The table below lists the band gap and surface energy of 11 films with (100) faces, all calculated with r2SCAN in VASP 6.6.1.

| crystal | crystal structure | film | band gap (eV) | surface energy (J/m²) |
|---|---|---|---|---|
| ZrTiSi2Ge2(100) | C2 | 4.4 Å | 0.0 | 1.2 |
| TiMoC(100) | I-4m2 | 4.2 Å | 0.0 | 2.1 |
| Pd4S(100) | P-42_1c | 5.1 Å | 0.0 | 1.1 |
| TaWN2(100) | Imm2 | 8.7 Å | 0.0 | 2.4 |
| La4InTe3(100) | I4/mmm | 12.8 Å | 0.0 | 0.5 |
| Hf6CN5(100) | C2/m | 6.8 Å | 0.0 | 1.6 |
| CuSbS2(100) | Pnma | 15.0 Å | 0.3 | 0.5 |
| Ag2S(100) | P4_32_12 | 4.5 Å | 0.8 | 0.4 |
| Ga2In3As5(100) | Imm2 | 4.2 Å | 1.8 | 0.5 |
| InCl(100) | Cmcm | 8.6 Å | 2.0 | 0.2 |
| ZnCd2Se2S(100) | I-4m2 | 4.2 Å | 2.4 | 0.3 |

The highest surface energy in the table is that of TaWN2(100), at 2.4 J/m². At the other end stands InCl(100), with 0.2 J/m². On the whole, the band gap decreases as the surface energy increases. Check Ga2In3As5(100) and Ag2S(100) for yourself. Ga2In3As5(100) has the higher surface energy (0.5 J/m², against 0.4 J/m² for Ag2S(100)), yet its band gap (1.8 eV) is larger than that of Ag2S(100) (0.8 eV). Of the crystals in the table, 3 contain indium. Their mean surface energy is 0.4 J/m², compared with 1.2 J/m² for all the others.